**Table of electron affinity, minimum direct gap and ionisation energy for films that contain tin**

Below are the electron affinity, minimum direct gap and ionisation energy of 9 films that contain tin. Each value was computed with PBE0@PBE in GPAW. The crystal structures were relaxed beforehand with r2SCAN.

| crystal | crystal structure | film | electron affinity (eV) | minimum direct gap (eV) | ionisation energy (eV) |
|---|---|---|---|---|---|
| NaSnP(11-20) | P6_3mc | 9.8 Å | 3.166 | 1.318 | 4.4 |
| SnC(110) | zinc blende | 8.9 Å, H-capped | 2.128 | 3.249 | 5.3 |
| Si2Sn(100) | I-4m2 | 4.1 Å, H-capped | 2.762 | 2.780 | 5.5 |
| HfSnS4(110) | Imma | 7.7 Å | 4.664 | 2.524 | 7.2 |
| Cs2SnBr6(111) | Fm-3m | 12.5 Å | 4.053 | 3.467 | 7.5 |
| Rb2SnBr6(111) | Fm-3m | 18.4 Å | 4.345 | 3.223 | 7.6 |
| SnO2(001) | P4_2/mnm | 8.0 Å | 5.283 | 2.895 | 8.2 |
| Rb2SnCl6(111) | Fm-3m | 5.8 Å | 3.253 | 5.063 | 8.3 |
| SnSiO4(100) | P-42_1m | 4.5 Å | 4.378 | 5.298 | 9.7 |

The ionisation energy ranges from 4.4 eV for NaSnP(11-20) to 9.7 eV for SnSiO4(100). In most of the table, where the minimum direct gap is larger, the ionisation energy is higher as well.

SnC(110) and HfSnS4(110) run against this tendency. Although the minimum direct gap of SnC(110) is larger, 3.249 eV as against 2.524 eV, its ionisation energy (5.3 eV) is lower than that of HfSnS4(110) (7.2 eV). The minimum direct gap hardly differs between SnC(110) and Rb2SnBr6(111), 3.249 eV against 3.223 eV, whereas the ionisation energy differs clearly, 5.3 eV against 7.6 eV.